Below are calculated values of the formation energy and band gap for 8 crystals of space group I4mm that contain oxygen, obtained with PBE+D3(BJ) in GPAW. The column of mean atomic masses is derived from the formulas, not from the calculations.

| crystal | formation energy (eV/atom) | mean atomic mass (u) | band gap (eV) |
|---|---|---|---|
| CdSnO2 | −1.21 | 66 | 0.71 |
| Sn3PbO4 | −1.30 | 78 | 0.23 |
| MgSn2PbO4 | −1.52 | 67 | 1.70 |
| MgSn3O4 | −1.57 | 56 | 1.33 |
| Mg2SnPbO4 | −1.72 | 55 | 1.38 |
| MgSnO2 | −1.88 | 44 | 1.89 |
| Mg3PbO4 | −1.96 | 43 | 2.67 |
| ZrGePb2O6 | −2.02 | 67 | 2.56 |

At one end of the range sits Mg3PbO4, whose band gap is 2.67 eV, and at the other end sits Sn3PbO4, with 0.23 eV. The formation energy and the band gap broadly move in opposite directions: a higher formation energy usually comes with a smaller band gap. CdSnO2 and Sn3PbO4 go against this tendency: with a formation energy of −1.21 eV/atom, CdSnO2 exceeds Sn3PbO4 (−1.30 eV/atom) in this respect, yet its band gap, 0.71 eV, is larger than that of Sn3PbO4, 0.23 eV.